**Density of states near the Fermi level, surface energy and mean nearest-neighbour distance of films with (100) faces**

The table below lists 10 films with (100) faces with their density of states near the Fermi level, surface energy and mean nearest-neighbour distance, all calculated with PBEsol in CP2K.

| crystal | crystal structure | film | DOS within 0.2 eV of the Fermi level (states/eV per atom) | surface energy (J/m²) | mean nearest-neighbour distance (Å) |
|---|---|---|---|---|---|
| In(100) | I4/mmm | 13.4 Å | 0.46 | 0.5 | 3.24 |
| Al3In(100) | I4/mmm | 4.2 Å | 0.54 | 0.8 | 2.92 |
| TiAl3(100) | I4/mmm | 7.6 Å | 0.75 | 2.0 | 2.71 |
| CuPd3(100) | I4/mmm | 5.7 Å | 1.46 | 1.9 | 2.66 |
| Cu3Ge(100) | Pmmn | 4.2 Å | 0.41 | 1.2 | 2.57 |
| NiCuAgSn(100) | Pmn2_1 | 4.3 Å | 0.67 | 1.1 | 2.52 |
| PtIrGe2(100) | Pmn2_1 | 7.4 Å | 0.61 | 1.8 | 2.46 |
| NiPtGe2(100) | Pmn2_1 | 7.2 Å | 0.49 | 1.5 | 2.41 |
| NiIrSi2(100) | Pmn2_1 | 3.4 Å | 0.72 | 2.2 | 2.24 |
| RuB2(100) | Pmmn | 5.7 Å | 0.36 | 2.9 | 1.86 |

RuB2(100) sits at the low end with a mean nearest-neighbour distance of 1.86 Å, and In(100) at the high end with 3.24 Å. The mean nearest-neighbour distance and the surface energy tend to move in opposite directions in this table. TiAl3(100) has a larger mean nearest-neighbour distance than NiCuAgSn(100) (2.71 Å vs. 2.52 Å), yet the surface energy of TiAl3(100) is higher: 2.0 J/m² vs. 1.1 J/m².